## Results for crystals of space group P2_13: mean nearest-neighbour distance and density

For each of 9 crystals of space group P2_13, the table gives the mean nearest-neighbour distance and density as calculated with SevenNet-l3i5 in SevenNet 0.13.0.

```
crystal,mean nearest-neighbour distance (Å),density (g/cm³)
NaClO3,1.699,2.37
GeSeO,2.223,6.14
RhPSe,2.353,7.01
OsSi,2.383,13.14
RuSi,2.389,8.00
NiSi,2.389,6.28
PtSi,2.474,12.53
MgPt,2.679,11.04
FePb,2.727,11.60
```

The mean nearest-neighbour distance and the density tend to move together in this set: crystals with a larger mean nearest-neighbour distance usually have a higher density. MgPt does not follow this: its mean nearest-neighbour distance is larger than that of OsSi (2.679 Å against 2.383 Å), yet its density is lower (11.04 g/cm³ against 13.14 g/cm³).